# A computational survey of Fermi velocity and density of states near the Fermi level in crystals of two elements

For 10 crystals of two elements, the Fermi velocity and density of states near the Fermi level given below were computed with GPAW at the r2SCAN level. Prior to these calculations, all structures had been relaxed using PBEsol. The mean atomic mass is not a computed quantity but follows directly from the chemical formula.

```
crystal             mean Fermi velocity (×10⁵ m/s)  DOS within 0.2 eV of the Fermi level (states/eV per atom)  mean atomic mass (u)
LiCd (Fd-3m)                                  11.0                                                       0.31                 59.67
NbAl (P-3m1)                                   4.2                                                       0.65                 59.94
MoP (WC type)                                  6.6                                                       0.36                 63.46
SnN (rock salt)                                8.4                                                       0.42                 66.36
AlAg (WC type)                                10.4                                                       0.22                 67.43
ScPd3 (Cu3Au type)                             4.2                                                       0.55                 91.05
HfN (rock salt)                               11.4                                                       0.29                 96.25
HfV (WC type)                                  2.5                                                       1.15                114.72
TaRh3 (Cu3Au type)                             5.7                                                       0.48                122.42
TaGe (I4_1md)                                  2.4                                                       0.81                126.79
```

Crystals with a higher Fermi velocity tend to have a lower density of states near the Fermi level. One departure from the trend concerns LiCd and AlAg: the Fermi velocity of LiCd is higher (11.0 ×10⁵ m/s versus 10.4 ×10⁵ m/s), yet its density of states near the Fermi level (0.31 states/eV per atom) is higher than that of AlAg (0.22 states/eV per atom).